Using SIESTA and AM05, we obtained the band gap, volume per atom and formation energy of 13 crystals that contain boron, listed in the table that follows. We include the mean atomic mass for reference. It is obtained from the formula, not computed.

| crystal | structure | mean atomic mass (u) | band gap (eV) | volume per atom (Å³) | formation energy (eV/atom) |
|---|---|---|---|---|---|
| B3Sb2As | I-4m2 | 58 | 0.80 | 16.66 | 0.290 |
| AlB6Sb3N4 | Cm | 37 | 0.00 | 12.13 | -0.454 |
| LaB2BrO4 | P-1 | 38 | 3.49 | 14.01 | -2.693 |
| LaB2ClO4 | P-1 | 32 | 4.42 | 13.44 | -2.747 |
| InB3P4 | P-43m | 34 | 0.00 | 14.83 | 0.015 |
| B4PN3 | P-43m | 15 | 1.48 | 7.32 | -0.769 |
| La2B4BrClO8 | P1 | 35 | 3.94 | 13.72 | -2.719 |
| AlB6As3N4 | Cm | 27 | 0.00 | 9.41 | -0.438 |
| RbZn2BCl2O3 | R32 | 38 | 4.20 | 21.86 | -1.868 |
| Zr2BC | R-3m | 51 | 0.00 | 13.48 | -0.707 |
| AlBN2 | Pmc2_1 | 16 | 3.96 | 8.09 | -1.258 |
| InB4Sb4As | R3m | 72 | 0.00 | 20.25 | 0.328 |
| GaBSbAs | P3m1 | 69 | 0.00 | 19.92 | 0.215 |

- Crystals with a higher formation energy tend to have a smaller band gap, though not necessarily without exceptions.
- One exception is given by B3Sb2As and AlB6Sb3N4: the formation energy is higher for B3Sb2As (0.290 eV/atom) than for AlB6Sb3N4 (-0.454 eV/atom), while the band gap is larger for B3Sb2As (0.80 eV) than for AlB6Sb3N4 (0.00 eV).
- The formation energy ranges from -2.747 eV/atom for LaB2ClO4 to 0.328 eV/atom for InB4Sb4As.

It should be kept in mind that calculations like these do not show whether each of these crystals can be made, and some have so far existed only on paper.